For 6 crystals that contain tungsten, the mean nearest-neighbour distance, density of states near the Fermi level and density were calculated in CP2K 2026.2 with PBE, and the table collects the results. The mean atomic mass needed no calculation beyond the formula.

\begin{tabular}{lrrrrr}
\hline
crystal & structure & mean nearest-neighbour distance (Å) & mean atomic mass (u) & DOS within 0.2 eV of the Fermi level (states/eV per atom) & density (g/cm³) \\
\hline
WMoO5 & Amm2 & 1.90 & 51.40 & 0.328 & 6.4 \\
TiWSi2Ge2 & C2 & 2.56 & 72.19 & 0.373 & 8.0 \\
TiTaW2Si4 & Pmm2 & 2.58 & 88.60 & 0.444 & 9.7 \\
Nb2VW3 & Cmmm & 2.70 & 131.38 & 0.726 & 13.5 \\
Nb3Al2W3 & Pmm2 & 2.60 & 110.53 & 0.915 & 11.1 \\
Mn3Pt2W3 & P-6m2 & 2.60 & 138.31 & 0.964 & 16.3 \\
\hline
\end{tabular}

Crystals with a larger mean nearest-neighbour distance mostly had a higher density as well. Nb2VW3 and Mn3Pt2W3 went against this. Nb2VW3 had the larger mean nearest-neighbour distance, 2.70 Å against 2.60 Å, but its density, 13.5 g/cm³, was lower than the 16.3 g/cm³ of Mn3Pt2W3. TiTaW2Si4 and Mn3Pt2W3 had nearly the same mean nearest-neighbour distance, 2.58 Å and 2.60 Å, but clearly different density: 9.7 g/cm³ against 16.3 g/cm³.